# Calculated elastic constant C13, elastic constant C11, elastic constant C44 and transverse speed of sound of crystals that contain tantalum

MACE was used with MACE-MPA-0 to calculate the elastic constant C13, elastic constant C11, elastic constant C44 and transverse speed of sound of the 7 crystals that contain tantalum tabulated below.

| crystal | structure | C13 (GPa) | C11 (GPa) | C44 (GPa) | transverse speed of sound (km/s) |
|---|---|---|---|---|---|
| TaNbV2C4 | P4/mmm | 139.11 | 551.54 | 144.32 | 4.62 |
| Zr3Ta4C7 | R3m | 206.31 | 595.36 | 227.10 | 4.41 |
| TaNbCrC3 | P3m1 | 210.98 | 523.28 | 184.14 | 4.15 |
| Zr2HfTaN4 | P-6m2 | 166.65 | 493.98 | 128.15 | 3.74 |
| TaWMo2C4 | P3m1 | 266.38 | 609.61 | 111.02 | 3.57 |
| TaW2 | I4/mmm | 224.59 | 530.63 | 106.39 | 2.62 |
| Ta2Mo2CN | I-4m2 | 201.05 | 462.50 | 72.45 | 2.42 |

The highest transverse speed of sound in the table belongs to TaNbV2C4 (4.62 km/s), and the lowest to Ta2Mo2CN (2.42 km/s). There is a broad tendency for a higher elastic constant C44 to go with a higher transverse speed of sound. The trend does not hold for Zr3Ta4C7 and TaNbV2C4. Although Zr3Ta4C7 has the higher elastic constant C44 of the two (227.10 GPa versus 144.32 GPa), its transverse speed of sound of 4.41 km/s is lower than that of TaNbV2C4 (4.62 km/s).